## Mean nearest-neighbour distance, minimum optical phonon frequency and lattice parameter c across crystals of space group R3 that contain sulfur

We calculate the mean nearest-neighbour distance, minimum optical phonon frequency and lattice parameter c of 6 crystals of space group R3 that contain sulfur with rVV10 in the unnamed plane-wave code and collect the values in the table below.

```
crystal    mean nearest-neighbour distance (Å)  min. optical phonon at Γ (cm⁻¹)    c (Å)
GaAsP2S6                                 2.218                            35.23  19.5094
Zr3SeS5                                  2.602                            59.36  17.7371
Sn3SeS5                                  2.637                            64.46  17.6572
Ti3SeS5                                  2.453                            85.01  17.4371
Nb3SeS5                                  2.514                            92.60  18.0156
Cr2SiGeS6                                2.272                           125.17  18.5414
```

Crystals with a larger lattice parameter c mostly have a smaller mean nearest-neighbour distance. Zr3SeS5 breaks the pattern relative to Ti3SeS5. Its lattice parameter c is larger (17.7371 Å against 17.4371 Å), and still its mean nearest-neighbour distance is larger (2.602 Å against 2.453 Å).